The maximum zone-centre phonon frequency without LO shift and lattice parameter a in this table belong to 6 crystals of space group P4/nmm that contain bromine and result from calculations with rVV10 in the unnamed plane-wave code.

| crystal | max. phonon at Γ, no LO shift (cm⁻¹) | a (Å) |
|---|---|---|
| SnPbBr4 | 158 | 5.6710 |
| AgPbSeBr | 166 | 4.7961 |
| CdSnBr4 | 176 | 5.6410 |
| SrSnBr4 | 176 | 5.6649 |
| BaSnBr4 | 178 | 5.7035 |
| GeSnBr4 | 275 | 5.5519 |

The lattice parameter a ranges from 4.7961 Å for AgPbSeBr up to 5.7035 Å for BaSnBr4. In this table the lattice parameter a does not follow the maximum zone-centre phonon frequency without LO shift in any clear way.